# Computed values for crystals that contain copper: shear modulus, elastic constant C33 and maximum zone-centre phonon frequency without LO shift

The following table contains the shear modulus, elastic constant C33 and maximum zone-centre phonon frequency without LO shift of 13 crystals that contain copper. None of the values are measured. They were obtained from calculations with LDA in VASP.

| crystal | structure | shear modulus (GPa) | C33 (GPa) | max. phonon at Γ, no LO shift (cm⁻¹) |
|---|---|---|---|---|
| AlCuO2 | R-3m | 87.7 | 637 | 779.07 |
| GaCuO2 | P6_3/mmc | 66.8 | 549 | 779.90 |
| ScAlCu2O4 | P-3m1 | 59.6 | 522 | 788.47 |
| ScGaCu2O4 | P-3m1 | 53.1 | 485 | 773.29 |
| CuScO2 | R-3m | 47.3 | 429 | 718.85 |
| CuScO2 | P6_3/mmc | 47.6 | 426 | 769.34 |
| ScInCu2O4 | P-3m1 | 42.8 | 401 | 760.47 |
| InCuO2 | P6_3/mmc | 38.7 | 371 | 741.49 |
| AlCuRh2 | P4/mmm | 92.3 | 313 | 326.78 |
| Al5Ni2Cu2Pt | P3m1 | 68.4 | 245 | 397.91 |
| LaCuO2 | R-3m | 26.8 | 218 | 672.75 |
| Al2CoCu | P4/mmm | 81.4 | 197 | 373.88 |
| Be2CuAs2 | P-3m1 | 38.7 | 187 | 465.49 |

The highest maximum zone-centre phonon frequency without LO shift in the table belongs to ScAlCu2O4 (788.47 cm⁻¹), while AlCuRh2 has the lowest (326.78 cm⁻¹). As a rule, though not without exceptions, the crystals whose maximum zone-centre phonon frequency without LO shift is higher are also those whose elastic constant C33 is higher. Not every pair follows this rule. With 465.49 cm⁻¹ against 326.78 cm⁻¹, Be2CuAs2 has a higher maximum zone-centre phonon frequency without LO shift than AlCuRh2, but its elastic constant C33 is lower: 187 GPa compared with 313 GPa. The maximum zone-centre phonon frequency without LO shift decreases steadily along the series ScAlCu2O4 788.47 cm⁻¹, ScGaCu2O4 773.29 cm⁻¹, ScInCu2O4 760.47 cm⁻¹, in which one element is replaced by the next one down its group. Of the crystals listed, 9 contain oxygen. Their mean maximum zone-centre phonon frequency without LO shift is 753.74 cm⁻¹, while the mean for all others is 391.01 cm⁻¹. A similar maximum zone-centre phonon frequency without LO shift does not guarantee a similar elastic constant C33. For AlCuO2 the two values are 779.07 cm⁻¹ and 637 GPa, and for CuScO2 (P6_3/mmc) they are 769.34 cm⁻¹ and 426 GPa.